**Results for crystals of two elements: elastic constant C44, longitudinal speed of sound and mean nearest-neighbour distance**

This table holds calculated elastic constant C44, longitudinal speed of sound and mean nearest-neighbour distance for 15 crystals of two elements. The calculations were done in UPET 0.3.1 at the PET-OMAD-S level.

| crystal | C44 (GPa) | longitudinal speed of sound (km/s) | mean nearest-neighbour distance (Å) |
|---|---|---|---|
| ScF3 (ReO3 type) | 18 | 7.57 | 2.012 |
| TiN (rock salt) | 132 | 9.55 | 2.101 |
| AlP (zinc blende) | 56 | 7.72 | 2.369 |
| SiGe7 (P3m1) | 37 | 4.99 | 2.433 |
| V2W (cubic Laves) | 78 | 5.44 | 2.584 |
| Al2Mo (CdI2 type) | 80 | 6.82 | 2.602 |
| V2Sn (I4/mmm) | 74 | 5.51 | 2.631 |
| Li3As (Cu3Au type) | 16 | 4.66 | 2.749 |
| Hg2Pd (P4/mmm) | 33 | 3.01 | 2.768 |
| InPd (CsCl type) | 57 | 4.03 | 2.813 |
| In2Au (antifluorite) | 17 | 2.95 | 2.832 |
| LuRu (CsCl type) | 46 | 3.96 | 2.847 |
| SnAs (rock salt) | 21 | 3.96 | 2.855 |
| CdAu3 (Cu3Au type) | 21 | 3.06 | 2.912 |
| CsBi (P4/mmm) | 19 | 2.50 | 3.528 |

Of the crystals in the table, CsBi has the largest mean nearest-neighbour distance (3.528 Å) and ScF3 the smallest (2.012 Å). On the whole, a larger mean nearest-neighbour distance goes together with a lower longitudinal speed of sound in this table. The tendency does not hold for LuRu and Hg2Pd. With 2.847 Å against 2.768 Å, LuRu has the larger mean nearest-neighbour distance, but with 3.96 km/s against 3.01 km/s, its longitudinal speed of sound is higher.